The ionisation energy, electron affinity and band gap shown here for 8 films that contain bismuth are calculated values. CP2K 2026.2 was used, with LDA as the method. All structures had been relaxed beforehand, with PBEsol.

```
crystal           crystal structure    film  ionisation energy (eV)  electron affinity (eV)  band gap (eV)
Na6BiSb(11-20)                P-6m2  10.7 Å                    3.70                    3.42          0.286
Ga3Bi2P(100)                   Imm2   8.5 Å                    4.64                    4.06          0.579
Ga2In2BiP3(010)                  Cm   8.2 Å                    4.96                    4.02          0.940
NaBiTe2(11-20)                  R3m   5.2 Å                    5.49                    4.54          0.954
TiAlBi2O6(11-20)                R-3  11.1 Å                    5.04                    4.05          0.989
Al3InBi3As(010)                  Cm   4.4 Å                    5.04                    3.73          1.312
Tl2BiSbSe4(010)                C2/m   4.2 Å                    5.00                    3.57          1.433
BiVO4(001)                   I4_1/a   5.8 Å                    7.58                    5.02          2.555
```

When the crystals are compared by ionisation energy, those with the higher values are mostly found to have a larger band gap too. An exception is found for NaBiTe2(11-20) and Tl2BiSbSe4(010): the ionisation energy of NaBiTe2(11-20) is higher (5.49 eV against 5.00 eV), yet its band gap is smaller (0.954 eV against 1.433 eV). The ionisation energy of BiVO4(001), 7.58 eV, is the highest value in the table. At the other end, 3.70 eV is obtained for Na6BiSb(11-20).